Results on density, electron mean free path at 300 K, product of resistivity and mean free path and mean nearest-neighbour distance for crystals of space group Cmmm

For 12 crystals of space group Cmmm, the density, electron mean free path at 300 K, product of resistivity and mean free path and mean nearest-neighbour distance have been calculated with r2SCAN, using the unnamed plane-wave code. The results are collected in the table below.

```
crystal   density (g/cm³)  electron mean free path at 300 K (nm)  resistivity × mean free path (×10⁻¹⁶ Ω m²)  mean nearest-neighbour distance (Å)
Ta5V               15.263                                   2.40                                         5.1                               2.7776
VW                 13.352                                   7.91                                         5.9                               2.6307
TaCo2Mo            12.381                                   4.70                                         6.3                               2.6360
TaW                18.048                                   9.99                                         6.4                               2.7744
NbW                13.707                                  14.10                                         6.8                               2.7861
Cu3Ag               9.525                                  32.71                                         7.5                               2.6314
TiTaMo4            10.594                                  14.86                                         8.6                               2.7144
HfTaMo4            12.282                                  16.30                                         9.2                               2.7434
In3Ni2Ag            8.420                                  11.49                                        11.7                               2.6558
In3Ni2Cu            8.363                                  17.40                                        11.9                               2.6154
V5Sn                7.154                                   2.28                                        14.7                               2.5512
Al3CuRu2            7.319                                  14.36                                        16.2                               2.5372
```

In general, the larger the product of resistivity and mean free path, the lower the density, with some exceptions. One departure from the trend concerns TaW and VW. With a product of resistivity and mean free path of 6.4 ×10⁻¹⁶ Ω m², TaW lies above VW at 5.9 ×10⁻¹⁶ Ω m², but its density, 18.048 g/cm³, is higher than that of VW, 13.352 g/cm³. Among all entries, the product of resistivity and mean free path is largest for Al3CuRu2, with 16.2 ×10⁻¹⁶ Ω m², and smallest for Ta5V, with 5.1 ×10⁻¹⁶ Ω m².